This report covers 8 point defects in crystals that contain sulfur. For each of them I calculated the maximum gap near the Fermi level, outward shift of the neighbours and maximum shift of a host atom with PBE in VASP, and the table gives the values.

| crystal | crystal structure | defect | max. gap near the Fermi level (eV) | mean outward shift of neighbours (Å) | max. shift of a host atom (Å) |
|---|---|---|---|---|---|
| MgCdS2 | P3m1 | Cd vacancy, cell of 35 atoms | 1.9 | −0.03 | 0.102 |
| Zn3TeSeS | P3m1 | Zn vacancy (next to 3 S and 1 Se), cell of 23 atoms | 1.1 | 0.00 | 0.150 |
| ZnCd3Se2S2 | P3m1 | Cd-on-Se antisite (next to 1 Cd and 3 Zn), cell of 32 atoms | 0.9 | 0.17 | 0.234 |
| Mg3HgSe2S2 | Pmm2 | Se-on-Hg antisite, cell of 32 atoms | 1.2 | −0.01 | 0.275 |
| CdPbSeS | R3m | Se vacancy, cell of 27 atoms | 0.5 | −0.08 | 0.359 |
| Al5CuS8 | F-43m | S vacancy (next to 3 Al and 1 Cu), cell of 27 atoms | 0.8 | −0.11 | 0.603 |
| Zn2SeS | P3m1 | S vacancy (site 1 of 3), cell of 35 atoms | 1.4 | −0.04 | 0.768 |
| ZnS | P6_3mc | S vacancy (site 1 of 3), cell of 35 atoms | 1.8 | −0.16 | 0.773 |

I find the largest maximum shift of a host atom for the S vacancy in ZnS, at 0.773 Å, and the smallest maximum shift of a host atom for the Cd vacancy in MgCdS2, at 0.102 Å. Broadly, a crystal with a larger maximum shift of a host atom has a smaller outward shift of the neighbours in these results. The trend does not hold for the Cd-on-Se antisite in ZnCd3Se2S2 and the Cd vacancy in MgCdS2. Although the maximum shift of a host atom of the Cd-on-Se antisite in ZnCd3Se2S2 is larger (0.234 Å compared with 0.102 Å), its outward shift of the neighbours of 0.17 Å is larger than the −0.03 Å of the Cd vacancy in MgCdS2. Averaged over the 3 crystals that contain cadmium, the maximum shift of a host atom is 0.232 Å. For the rest it is 0.514 Å.